# Crystals of space group R-3 and their calculated minimum direct gaps

Calculations with HSE06@PBE in GPAW give the minimum direct gaps for the 10 crystals of space group R-3 in the table below. The crystal structures used here had been relaxed beforehand with r2SCAN+D3(BJ). The mean atomic mass column is read off the formula of each crystal and was not calculated.

| crystal | minimum direct gap (eV) | mean atomic mass (u) |
|---|---|---|
| Si2H2O3 | 8.257 | 15.17 |
| MgGeO3 | 6.046 | 28.99 |
| S | 3.033 | 32.06 |
| CdPSe3 | 2.335 | 76.06 |
| Zr2HfSe6 | 1.968 | 92.75 |
| PI3 | 2.943 | 102.92 |
| AsI3 | 2.905 | 113.91 |
| SbI3 | 2.641 | 125.62 |
| LaI3 | 4.886 | 129.90 |
| BiI3 | 3.064 | 147.42 |

- The minimum direct gap ranges from 1.968 eV for Zr2HfSe6 up to 8.257 eV for Si2H2O3.
- In this table, the minimum direct gap and the mean atomic mass show no clear relation to each other.
- A similar minimum direct gap does not guarantee a similar mean atomic mass. S has 3.033 eV and BiI3 has 3.064 eV, but their mean atomic masses are 32.06 u and 147.42 u.
- In PI3 2.943 eV, AsI3 2.905 eV, SbI3 2.641 eV, BiI3 3.064 eV, one element moves down its group, but the minimum direct gap does not follow a steady rise or fall.